**Arsenic-doped crystals compared by maximum gap near the Fermi level, distance to the site's neighbours and change in volume per atom**

This table gives the maximum gap near the Fermi level, distance to the site's neighbours and change in volume per atom of 13 arsenic-doped crystals. The figures were calculated, using r2SCAN within VASP.

```
crystal,crystal structure,defect,max. gap near the Fermi level (eV),mean distance to neighbours (Å),change in volume (%)
TaPO5,C2/c,"As-doped, cell of 28 atoms",4.2,1.682,1.833
AlN,rock salt,"As-doped, cell of 54 atoms",4.0,2.229,4.320
MgS,rock salt,"As-doped, cell of 32 atoms",2.8,2.652,1.351
Mg3MoN4,Pmn2_1,"As-doped, cell of 32 atoms",2.4,2.452,4.771
SiC,wurtzite,"As-doped, cell of 36 atoms",2.4,2.217,4.365
Zn2SeS,P-4m2,"As-doped, cell of 32 atoms",1.8,2.390,0.770
Zn3Se2S,P3m1,"As-doped, cell of 24 atoms",1.8,2.403,1.076
NaLuS2,R-3m,"As-doped, cell of 28 atoms",1.6,2.877,1.245
LaCuTeO,P4/nmm,"As-doped, cell of 32 atoms",1.4,2.421,-1.331
HfPN3,Amm2,"As-doped, cell of 30 atoms",1.1,1.814,1.750
FeS2,Pnnm,"As-doped, cell of 24 atoms",0.9,2.312,1.247
Si11Ge,Pmm2,"As-doped, cell of 24 atoms",0.6,2.434,0.071
Si5Ge2C,I-4,"As-doped, cell of 32 atoms",0.5,2.391,0.043
```

There is a tendency, rather than a strict rule, for a larger change in volume per atom to accompany a larger maximum gap near the Fermi level. Compare As-doped HfPN3 with As-doped Zn2SeS. The change in volume per atom is 1.750 % for As-doped HfPN3 and 0.770 % for As-doped Zn2SeS, so As-doped HfPN3 has the larger change in volume per atom, but its maximum gap near the Fermi level is smaller: 1.1 eV against 1.8 eV. Another counter-example is given by As-doped Mg3MoN4 and As-doped TaPO5. Although As-doped Mg3MoN4 has a larger change in volume per atom (4.771 %, against 1.833 % for As-doped TaPO5), its maximum gap near the Fermi level of 2.4 eV is smaller than the 4.2 eV found for As-doped TaPO5.